The following table presents the longitudinal speed of sound and lattice parameter a of 11 crystals of space group P-6m2, as calculated with LDA using CP2K 2026.2.

```
crystal    longitudinal speed of sound (km/s)   a (Å)
CaScSiH                                 6.268  4.4663
LaAlGa                                  5.121  4.2956
SiSn                                    5.098  4.1640
Cr3Ge2                                  6.338  4.0011
Fe3Ge2                                  5.894  3.9044
SiGe                                    6.423  3.8610
ScAlBi2O6                               5.652  3.5481
ScAlIn2O6                               7.164  3.3401
AlGaIn2O6                               7.085  3.2771
SiC                                    11.770  3.0408
ZrMoN2                                  7.806  2.9662
```

In general, the longitudinal speed of sound tends to be lower where the lattice parameter a is larger. A counterexample is provided by Cr3Ge2 and ScAlBi2O6. With a lattice parameter a of 4.0011 Å, Cr3Ge2 exceeds the 3.5481 Å of ScAlBi2O6 in this respect, yet its longitudinal speed of sound is higher: 6.338 km/s, as opposed to 5.652 km/s for ScAlBi2O6. The highest longitudinal speed of sound in the table belongs to SiC, with 11.770 km/s. The lowest longitudinal speed of sound is that of SiSn, with 5.098 km/s.

Calculations of this kind do not establish whether all of these crystals can be synthesized, and some of them exist only as theoretical structures.